## Computed band gaps for crystals that contain oxygen

Using VASP at the PBE0 level, the band gaps were worked out for 14 crystals that contain oxygen, as the table shows. The atomic positions and cells came from an earlier relaxation with HSE06. The average atomic mass came from the formula alone, not from the calculations.

| crystal | mean atomic mass (u) | band gap (eV) |
|---|---|---|
| Au2MoO4 (spinel) | 79 | 2.7 |
| LaLu3Y2O9 (Cm) | 66 | 6.2 |
| W3MoO12 (I4mm) | 52 | 2.2 |
| ZnSnO3 (R3c) | 46 | 3.9 |
| SrCrO2 (P4/mmm) | 43 | 2.9 |
| LaY2Sc3O9 (Cm) | 40 | 5.6 |
| LaY2Al3O9 (Cm) | 36 | 4.5 |
| MgZn2O3 (P-3m1) | 34 | 4.4 |
| CaO (rock salt) | 28 | 6.0 |
| Ca2MgO3 (P-3m1) | 25 | 6.5 |
| Na2InH4ClO4 (P4/nmm) | 22 | 5.9 |
| SiO2 (C2/m) | 20 | 8.9 |
| Na4InBH8Cl2O8 (P-4m2) | 18 | 6.2 |
| Na2BH4ClO4 (P4/nmm) | 13 | 7.3 |

Among these crystals, SiO2 had the largest band gap, at 8.9 eV, and W3MoO12 the smallest, at 2.2 eV. The band gap and the mean atomic mass tended to move in opposite directions in this table. A counterexample came from LaLu3Y2O9 and MgZn2O3: with 6.2 eV the band gap of LaLu3Y2O9 was larger than the 4.4 eV of MgZn2O3, but its mean atomic mass of 66 u was higher than 34 u. Whether every one of these crystals could be made was not something the calculations could answer. Some were known only on paper.